A table of density, mean nearest-neighbour distance and formation energy for crystals of space group P3m1

We used VASP with PBE+D3(BJ) to calculate the density, mean nearest-neighbour distance and formation energy of 13 crystals of space group P3m1, and the table summarizes what came out. Unlike the other columns, the mean atomic mass comes straight from the chemical formula and was not calculated.

| crystal | density (g/cm³) | mean nearest-neighbour distance (Å) | formation energy (eV/atom) | mean atomic mass (u) |
|---|---|---|---|---|
| Sn2Te3Se | 6.573 | 2.97 | −0.0952 | 117 |
| AlIn2As3 | 5.025 | 2.54 | −0.2310 | 80 |
| Nb2TeS3 | 5.624 | 2.52 | −0.9666 | 68 |
| HfNbSnS6 | 5.181 | 2.53 | −1.0837 | 65 |
| BeCdSeS | 4.712 | 2.28 | −0.5763 | 58 |
| Ga5In3Te3Se5 | 5.411 | 2.59 | −0.3911 | 92 |
| TiMo3SeS7 | 4.980 | 2.41 | −1.0199 | 53 |
| GeSn4Se5S5 | 5.237 | 2.62 | −0.3803 | 74 |
| As2PBr | 5.088 | 2.58 | −0.0400 | 65 |
| Bi2AsSe3 | 7.565 | 2.84 | −0.2559 | 122 |
| TiMoSe2S2 | 5.335 | 2.45 | −0.9602 | 61 |
| Hf4Te4SeS3 | 7.588 | 2.66 | −1.1990 | 117 |
| Ga8Se7S | 4.933 | 2.45 | −0.5726 | 71 |

On the whole, crystals with a larger mean nearest-neighbour distance also tend to have a higher mean atomic mass, although the trend is not without exceptions. A counterexample is HfNbSnS6, whose mean nearest-neighbour distance (2.53 Å) is larger than that of Ga8Se7S (2.45 Å) but whose mean atomic mass (65 u) is lower than the value for Ga8Se7S (71 u). At one end of the range sits Sn2Te3Se, whose mean nearest-neighbour distance is 2.97 Å, and at the other end sits BeCdSeS, with 2.28 Å.